Comparing band gap, density, formation energy and volume per atom across crystals of 5 elements

For 13 crystals of 5 elements, we compute the band gap, density, formation energy and volume per atom with PBE+D4, using CP2K, and collect the results in the table below.

```
crystal                 band gap (eV)  density (g/cm³)  formation energy (eV/atom)  volume per atom (Å³)
Rb4SrMgZn2F12 (I4/mmm)           4.60             4.18                      -2.938                  16.1
Ca4Cd4AsP3Cl4 (P-6m2)            0.28             3.48                      -1.092                  27.4
Zn2Cd4Te4SeS (C2)                0.55             5.56                      -0.539                  29.9
ZnCd3Te2SeS (Cm)                 0.51             5.47                      -0.501                  29.2
Al3Ga2InAs2P4 (Cm)               1.29             3.83                      -0.413                  22.0
BiSb3TeSe2S3 (Cm)                0.15             6.03                      -0.279                  26.3
Al3GaSb2AsP (Pm)                 0.34             4.13                      -0.239                  25.1
Al2In2SbAs2P (Pmm2)              0.53             4.62                      -0.238                  26.3
Al2In2SbAs2N (Pmm2)              0.00             5.16                      -0.137                  22.9
Cu2AuAsSeS3 (Cm)                 0.00             5.90                      -0.111                  20.2
Al2In2BiSbAs2 (Pmm2)             0.00             5.39                      -0.101                  29.4
Cu2AuAsSe2S2 (Cmm2)              0.00             6.11                      -0.066                  21.1
Cu2AuAsSe3S (Cm)                 0.00             6.36                      -0.028                  21.8
```

- Most crystals follow one pattern here: the larger the band gap, the lower the formation energy.
- Al3Ga2InAs2P4 does not follow this trend. Its band gap is larger than that of Ca4Cd4AsP3Cl4 (1.29 eV against 0.28 eV), but its formation energy is higher (-0.413 eV/atom against -1.092 eV/atom).
- If we split the table, the 3 crystals that contain zinc reach a mean band gap of 1.89 eV, and the rest reach 0.26 eV.